Table: band gap, effective electron mass and effective hole mass for crystals that contain indium

I calculated the band gap, effective electron mass and effective hole mass of 8 crystals that contain indium with LDA in the unnamed code. The results are in the table. Band gaps from LDA usually fall below the measured values.

```json
[
  {"crystal": "AlIn3P4", "structure": "P-43m", "band gap (eV)": 1.227, "electron mass (mₑ)": 0.1, "hole mass (mₑ)": 0.226},
  {"crystal": "InBN2", "structure": "P3m1", "band gap (eV)": 0.423, "electron mass (mₑ)": 0.2, "hole mass (mₑ)": 0.311},
  {"crystal": "Sc3GaInN5", "structure": "R3m", "band gap (eV)": 1.010, "electron mass (mₑ)": 0.5, "hole mass (mₑ)": 0.595},
  {"crystal": "InAlN2", "structure": "P-3m1", "band gap (eV)": 1.259, "electron mass (mₑ)": 0.2, "hole mass (mₑ)": 0.943},
  {"crystal": "GaInN2", "structure": "P-3m1", "band gap (eV)": 0.608, "electron mass (mₑ)": 0.1, "hole mass (mₑ)": 0.611},
  {"crystal": "ScInCdO4", "structure": "R3m", "band gap (eV)": 1.310, "electron mass (mₑ)": 0.2, "hole mass (mₑ)": 2.019},
  {"crystal": "Sc2AlInN4", "structure": "Pmmm", "band gap (eV)": 0.723, "electron mass (mₑ)": 0.3, "hole mass (mₑ)": 0.400},
  {"crystal": "ScInO3", "structure": "R-3", "band gap (eV)": 3.391, "electron mass (mₑ)": 0.5, "hole mass (mₑ)": 1.784}
]
```

In most cases, the crystal with the larger band gap also has the larger effective hole mass. An exception is AlIn3P4: its band gap is larger than that of GaInN2 (1.227 eV against 0.608 eV), yet its effective hole mass is smaller (0.226 mₑ against 0.611 mₑ).